The table lists energy above the bulk and mean nearest-neighbour distance for 9 sheets that contain molybdenum. All values were calculated with PBE+D3(BJ) in VASP 6.6.1.

| crystal | form | energy above the bulk (J/m²) | mean nearest-neighbour distance (Å) |
|---|---|---|---|
| TiPdMoSe6 | single layer | 0.58 | 2.51 |
| W2MoSeS5 | single layer | 0.55 | 2.42 |
| Mo2Te3Se | single layer | 0.57 | 2.66 |
| MoPBr | single layer | 0.96 | 2.51 |
| WMoTe2Se2 | 3 layers | 0.61 | 2.62 |
| Mo3Te2S4 | 2 layers | 0.67 | 2.47 |
| ZrMoSe4 | 2 layers | 0.57 | 2.58 |
| WMoSe4 | 2 layers | 0.58 | 2.53 |
| WMoSeS3 | single layer | 0.55 | 2.42 |

In this table, the energy above the bulk does not follow the mean nearest-neighbour distance in any clear way.